The table lists the shear modulus, minimum optical phonon frequency and elastic constant C11 of 10 crystals that contain arsenic, calculated with PET-OMAD-S in UPET 0.3.1.

```
crystal              shear modulus (GPa)  min. optical phonon at Γ (cm⁻¹)  C11 (GPa)
Mo6SnAs (Pm-3)                       115                           115.78        437
Al5AsP4 (I-4m2)                       41                            81.15        143
Ga5SbAs2P2 (I-4m2)                    37                            51.31        122
KSn2AsBr2 (P-6m2)                     11                            42.72         37
GaIn5As6 (P31m)                       25                            40.09         90
In3AgAs2Se2 (P-4m2)                   19                            37.41         85
Ga4InAs5 (R3m)                        33                            34.66        109
Rb3As (P6_3/mmc)                       5                            33.13         18
Ge3As4 (Fd-3m)                        13                           -38.04         73
Hg3As2 (Pn-3m)                         3                           -40.31         59
```

On the whole, the shear modulus is higher where the elastic constant C11 is higher. Hg3As2 and KSn2AsBr2 go against this: Hg3As2 has the higher elastic constant C11 (59 GPa against 37 GPa), yet its shear modulus is lower (3 GPa against 11 GPa). Mo6SnAs has the highest elastic constant C11 in the table (437 GPa) and Rb3As the lowest (18 GPa). Where a phonon frequency is listed as negative, the frequency is in fact imaginary. It follows that the structure cannot be stable in this form.